Density of states near the Fermi level, work function and surface energy for a set of films with (001) faces

Here we look at 10 films with (001) faces. For each one, the density of states near the Fermi level, work function and surface energy were calculated with PBE, using Quantum ESPRESSO 7.5.

```
crystal          crystal structure    film  DOS within 0.2 eV of the Fermi level (states/eV per atom)  work function (eV)  surface energy (J/m²)
LaNiBN(001)                 P4/nmm  22.4 Å                                                       0.52               2.184                   0.82
NiIrRu2Ge2(001)              P-4m2  12.5 Å                                                       1.49               4.563                   1.50
PdSb2(001)                    Pa-3  13.1 Å                                                       0.34               4.468                   0.54
NbC(001)                 rock salt   6.7 Å                                                       0.40               3.563                   1.43
Zr(001)                        fcc   4.5 Å                                                       1.47               3.994                   1.28
NiCu2Sn(001)                  Cmcm   4.3 Å                                                       0.62               4.473                   0.97
CuS(001)                      Cmcm   5.5 Å                                                       0.77               5.326                   0.59
PdSi(001)                     Pnma  12.3 Å                                                       0.43               4.584                   1.53
Li3Mg2(001)                   C2/m   8.9 Å                                                       0.53               3.132                   0.69
In2Ni3Sb2(001)                C2/m   5.1 Å                                                       0.61               4.278                   0.76
```

Of the crystals in the table, PdSi(001) has the highest surface energy, at 1.53 J/m², and PdSb2(001) has the lowest, at 0.54 J/m². If you compare the density of states near the Fermi level with the surface energy, you will not find any clear pattern here.